Using PBE as implemented in CP2K, we computed the effective electron mass, formation energy and minimum direct gap of 8 crystals of space group I-4m2, and the table shows them side by side.

```json
[
  {"crystal": "NbBiO4", "electron mass (mₑ)": 0.5, "formation energy (eV/atom)": -1.941, "minimum direct gap (eV)": 1.9},
  {"crystal": "Al3SbAs2", "electron mass (mₑ)": 0.1, "formation energy (eV/atom)": -0.369, "minimum direct gap (eV)": 1.1},
  {"crystal": "LaV2BiO8", "electron mass (mₑ)": 1.4, "formation energy (eV/atom)": -2.443, "minimum direct gap (eV)": 3.1},
  {"crystal": "ZrSi2SnO8", "electron mass (mₑ)": 0.4, "formation energy (eV/atom)": -2.500, "minimum direct gap (eV)": 2.2},
  {"crystal": "ZrSi6C7", "electron mass (mₑ)": 3.2, "formation energy (eV/atom)": -0.155, "minimum direct gap (eV)": 0.8},
  {"crystal": "LaV2InO8", "electron mass (mₑ)": 1.5, "formation energy (eV/atom)": -2.430, "minimum direct gap (eV)": 2.1},
  {"crystal": "TaSi2AsO8", "electron mass (mₑ)": 0.8, "formation energy (eV/atom)": -2.226, "minimum direct gap (eV)": 2.3},
  {"crystal": "TiSi2SnO8", "electron mass (mₑ)": 0.5, "formation energy (eV/atom)": -2.322, "minimum direct gap (eV)": 2.5}
]
```

The highest formation energy in the table belongs to ZrSi6C7, at -0.155 eV/atom, and the lowest formation energy to ZrSi2SnO8, at -2.500 eV/atom. Where the formation energy is higher, the minimum direct gap is usually smaller. TaSi2AsO8 and LaV2InO8 do not fit the pattern. The formation energy of TaSi2AsO8, -2.226 eV/atom, is higher than that of LaV2InO8, -2.430 eV/atom, but its minimum direct gap is larger: 2.3 eV versus 2.1 eV.